The values in the table were not taken from experiment but calculated with SevenNet-l3i5 in SevenNet 0.13.0: they gave the change in volume per atom and distance to the site's neighbours of 9 point defects in crystals that contain oxygen.

\begin{tabular}{lrrrr}
\hline
crystal & crystal structure & defect & change in volume (\%) & mean distance to neighbours (Å) \\
\hline
SiO2 & rutile & 25\% F & 57.15 & 2.292 \\
ZnO & wurtzite & Cl-doped, cell of 36 atoms & 3.35 & 2.402 \\
HfSiO4 & P6\_3mc & 16.7\% In & 0.87 & 2.021 \\
BaTiO3 & Pmm2 & 8.33\% C, +1.5\% biaxial strain in the (100) plane & 0.78 & 1.999 \\
Mg2GeSnO6 & R3 & Ga-doped, cell of 40 atoms & 0.77 & 2.039 \\
HfO2 & P2\_12\_12 & 6.25\% N & 0.35 & 2.129 \\
AlGaO3 & R3c & Ge-doped, cell of 40 atoms & 0.31 & 1.954 \\
MgZn2O3 & P3m1 & 5.56\% N & 0.17 & 1.999 \\
SrTiO3 & cubic perovskite & Cr-doped, cell of 40 atoms & -0.67 & 1.951 \\
\hline
\end{tabular}

On the whole, the distance to the site's neighbours was larger where the change in volume per atom was larger. Comparing HfSiO4 with 16.7% In with HfO2 with 6.25% N gave a counterexample. The change in volume per atom of HfSiO4 with 16.7% In, 0.87 %, was larger than that of HfO2 with 6.25% N, 0.35 %, whereas its distance to the site's neighbours, 2.021 Å, was smaller than the 2.129 Å found for HfO2 with 6.25% N. Reading down the column, we found the largest distance to the site's neighbours for Cl-doped ZnO (2.402 Å) and the smallest distance to the site's neighbours for Cr-doped SrTiO3 (1.951 Å).